### Films that contain niobium: surface energy, mean nearest-neighbour distance and work function

Each row is one of 12 films that contain niobium. The columns give the surface energy, mean nearest-neighbour distance and work function. These are calculated values (PBEsol, the unnamed code).

| crystal | crystal structure | film | surface energy (J/m²) | mean nearest-neighbour distance (Å) | work function (eV) |
|---|---|---|---|---|---|
| Nb2N(10-10) | P-31m | 13.7 Å | 3.02 | 2.111 | 3.877 |
| TaNbC2(010) | R-3m | 6.3 Å | 3.54 | 2.120 | 4.190 |
| Nb8Au(101) | I4/mmm | 9.5 Å | 2.62 | 2.696 | 3.732 |
| Nb4WMo5(110) | P4/mmm | 9.0 Å | 2.91 | 2.684 | 4.522 |
| NbSiAs(100) | P4/nmm | 8.7 Å | 2.10 | 2.562 | 4.595 |
| Nb2N3(10-10) | P-3m1 | 5.2 Å | 2.17 | 1.771 | 3.850 |
| TiNbSi4(110) | F222 | 6.2 Å | 2.69 | 2.439 | 4.236 |
| TiTaNb2C4(110) | P4mm | 8.8 Å | 1.70 | 2.108 | 3.687 |
| TaNbN2(11-20) | P-6m2 | 7.4 Å | 2.91 | 2.090 | 4.094 |
| MgNb2S4(001) | Pnnm | 6.7 Å | 1.66 | 2.406 | 4.117 |
| Nb4O5(001) | P4_2/nmc | 7.2 Å | 2.14 | 2.037 | 4.095 |
| Nb2Mo3(010) | C2/m | 13.5 Å | 2.93 | 2.685 | 4.528 |

MgNb2S4(001) has the lowest surface energy of all entries. TaNbC2(010) has the highest surface energy. We find no clear link between surface energy and work function in this data.